Comparing band gap and formation energy across crystals that contain sulfur

This table lists the band gap and formation energy of 11 crystals that contain sulfur. The values were calculated with PBEsol in GPAW 26.7.0. Band gaps calculated with PBEsol are usually smaller than measured ones. Some of these crystals exist only on paper. Calculations like ours cannot show whether all of them can be made.

| crystal | structure | band gap (eV) | formation energy (eV/atom) |
|---|---|---|---|
| InCuTeS | I2_12_12_1 | 0.000 | −0.335 |
| Ge5Sn2S7 | C2/m | 0.000 | −0.333 |
| Sn3SeS2 | C2/m | 0.000 | −0.456 |
| GaAsTeS2 | Imm2 | 0.000 | −0.135 |
| LiS | P-62m | 0.000 | −0.948 |
| Cd6Te3Se2S | C2/m | 0.000 | −0.351 |
| MgZn3S4 | Pm-3m | 0.000 | −0.786 |
| InHgS2 | P6_3/mmc | 0.000 | −0.360 |
| PtS | P4_2/m | 0.211 | −0.447 |
| AlAuTeS | I2_12_12_1 | 0.249 | −0.378 |
| Pb8Te4Se3S | R-3m | 0.317 | −0.443 |

The highest formation energy in the table belongs to GaAsTeS2 (−0.135 eV/atom). The lowest formation energy belongs to LiS (−0.948 eV/atom). In this table, the band gap and the formation energy are not clearly related. A mean formation energy of −0.328 eV/atom is found for the 5 crystals that contain tellurium. The remaining crystals give a mean of −0.555 eV/atom.